Minimum optical phonon frequency and Young's modulus, computed for crystals that contain aluminium

Values of minimum optical phonon frequency and Young's modulus for 11 crystals that contain aluminium are given below. They were computed with SIESTA using WC.

```
crystal,min. optical phonon at Γ (cm⁻¹),Young's modulus (GPa)
Al2In (CdI2 type),41,20
ZnAlSbSe (R3m),45,67
AlIn2SbAs2 (Imm2),51,71
Al2SbAs (R3m),58,85
ZnAlPSe (R3m),74,96
Al2NiAg (R-3m),75,129
Ta2Al3Co (R-3m),98,295
NbAlO4 (P2/c),156,245
Al2NiRu (P4/mmm),170,281
ScAlO3 (R-3),235,259
TiAl (P4/mmm),268,176
```

The data show a general tendency for Young's modulus to increase as minimum optical phonon frequency increases. One exception: minimum optical phonon frequency is 268 cm⁻¹ for TiAl and 98 cm⁻¹ for Ta2Al3Co, while Young's modulus is 176 GPa for TiAl and 295 GPa for Ta2Al3Co, so the Young's modulus of TiAl is lower despite its higher minimum optical phonon frequency. Crystals that contain antimony (3 entries) have a mean minimum optical phonon frequency of 51 cm⁻¹, the others one of 140 cm⁻¹.